### Table of elastic constant C11, bulk modulus, density and shear modulus for crystals of three elements

Using VASP with AM05+U, elastic constant C11, bulk modulus, density and shear modulus were computed for 7 crystals of three elements, and these values make up the table below.

| crystal | structure | C11 (GPa) | bulk modulus (GPa) | density (g/cm³) | shear modulus (GPa) |
|---|---|---|---|---|---|
| NbAg3S4 | P-43m | 63.6 | 28.27 | 4.27 | 15.11 |
| YNiSb | half-Heusler | 208.9 | 100.07 | 7.43 | 59.70 |
| Sr3NiO4 | Pm-3m | 198.0 | 98.99 | 5.20 | 61.58 |
| LuNiSb | half-Heusler | 213.9 | 106.60 | 10.24 | 65.20 |
| ScNiSb | half-Heusler | 218.3 | 114.78 | 7.00 | 70.08 |
| CaTiO3 | cubic perovskite | 354.8 | 181.07 | 3.89 | 108.81 |
| SrTiO3 | cubic perovskite | 337.3 | 176.74 | 5.05 | 114.54 |

Plotted against each other, density and shear modulus would show no clear trend in this table. Of all entries, LuNiSb shows the highest density (10.24 g/cm³), while CaTiO3 shows the lowest (3.89 g/cm³). Among the crystals, 3 contain antimony. Their mean density is 8.22 g/cm³, while that of the others is 4.60 g/cm³.